# Calculated bulk modulus and band gap across crystals of space group P-6

Below are 9 crystals of space group P-6. For each one the table gives the bulk modulus and band gap, as calculated with PBE in the unnamed code.

| crystal | bulk modulus (GPa) | band gap (eV) |
|---|---|---|
| Ge3Sn3N8 | 101 | 0.55 |
| Sr6AlGaN6 | 59 | 0.55 |
| Zr3Si3N8 | 141 | 2.09 |
| Ti3Sn3N8 | 123 | 1.48 |
| La3Mg3GaTl2 | 47 | 0.00 |
| Si3Ge3N8 | 200 | 2.97 |
| Hf3Sn3N8 | 117 | 1.06 |
| Hf3Ge3N8 | 139 | 1.50 |
| Zr3Sn3N8 | 106 | 1.06 |

In most cases, the crystals with a higher bulk modulus also show a larger band gap. Of all entries, Si3Ge3N8 has the largest band gap at 2.97 eV, and La3Mg3GaTl2 has the smallest band gap at 0.00 eV.